# Lattice parameter a and minimum optical phonon frequency of crystals of space group I4_1/a

This table gives calculated values of the lattice parameter a and minimum optical phonon frequency for 15 crystals of space group I4_1/a. All calculations were carried out with PBEsol in VASP 6.6.1.

| crystal | a (Å) | min. optical phonon at Γ (cm⁻¹) |
|---|---|---|
| LiAlH4 | 4.51 | 134 |
| HfGeO4 | 4.84 | 142 |
| InAsO4 | 4.86 | 120 |
| VInO4 | 4.90 | 128 |
| BiPO4 | 4.91 | 81 |
| NaAlH4 | 4.93 | 124 |
| YVO4 | 5.01 | 149 |
| BiVO4 | 5.11 | 73 |
| YNbO4 | 5.17 | 101 |
| AgTcO4 | 5.26 | 70 |
| AgReO4 | 5.34 | 64 |
| SrWO4 | 5.42 | 67 |
| KTcO4 | 5.65 | 64 |
| KIO4 | 5.75 | 64 |
| KTcS4 | 6.19 | -33 |

Of the crystals in the table, YVO4 has the highest minimum optical phonon frequency (149 cm⁻¹) and KTcS4 the lowest minimum optical phonon frequency (-33 cm⁻¹). There is a general tendency for the minimum optical phonon frequency to fall as the lattice parameter a rises: a larger lattice parameter a mostly goes with a lower minimum optical phonon frequency. The trend does not hold everywhere. Compare YVO4 and InAsO4, with a lattice parameter a of 5.01 Å and 4.86 Å respectively. Although YVO4 has the larger lattice parameter a, its minimum optical phonon frequency of 149 cm⁻¹ is higher than the 120 cm⁻¹ found for InAsO4. For the 3 crystals that contain potassium, the mean minimum optical phonon frequency comes to 32 cm⁻¹. For all other crystals it is 104 cm⁻¹. When reading the phonon frequencies, treat any negative value as an imaginary frequency. Such a frequency indicates that this form of the structure is not stable.